Here are the density, volume per atom and formation energy I calculated for 11 crystals that contain antimony, using PBEsol as implemented in VASP 6.6.1. The column with the mean atomic mass needs no calculation, as it is fixed by the formula.

| crystal | structure | density (g/cm³) | volume per atom (Å³) | mean atomic mass (u) | formation energy (eV/atom) |
|---|---|---|---|---|---|
| GaIn2Sb3 | I-4m2 | 5.65 | 32.6 | 111 | -0.07 |
| GaIn6Sb2As5 | R3m | 5.59 | 29.2 | 98 | -0.14 |
| KZnSb | P4/nmm | 4.46 | 28.1 | 75 | -0.34 |
| Al3In2Sb2P3 | Cm | 4.18 | 25.7 | 65 | -0.23 |
| Al3Ga3Sb2As4 | P3m1 | 4.64 | 24.8 | 69 | -0.25 |
| Sb2S | Cmce | 6.19 | 24.6 | 92 | 0.00 |
| VSbSe4 | Imma | 5.55 | 24.3 | 81 | -0.42 |
| Hf6FeSb2 | P-62m | 12.70 | 19.9 | 152 | -0.49 |
| Li2Sb | P4/nmm | 3.87 | 19.4 | 45 | -0.50 |
| Y3SbO6 | R3 | 5.57 | 14.5 | 48 | -3.03 |
| Sr2CuSbO6 | Fm-3m | 6.20 | 12.2 | 46 | -1.91 |

Of all the crystals in the table, GaIn2Sb3 has the largest volume per atom, at 32.6 Å³, while Sr2CuSbO6 has the smallest, at 12.2 Å³. The volume per atom follows the formation energy fairly well, in the sense that crystals whose formation energy is higher mostly have a larger volume per atom too. Sb2S and KZnSb go against the trend. With a formation energy of 0.00 eV/atom, Sb2S lies above KZnSb at -0.34 eV/atom, while its volume per atom is smaller, at 24.6 Å³ against 28.1 Å³.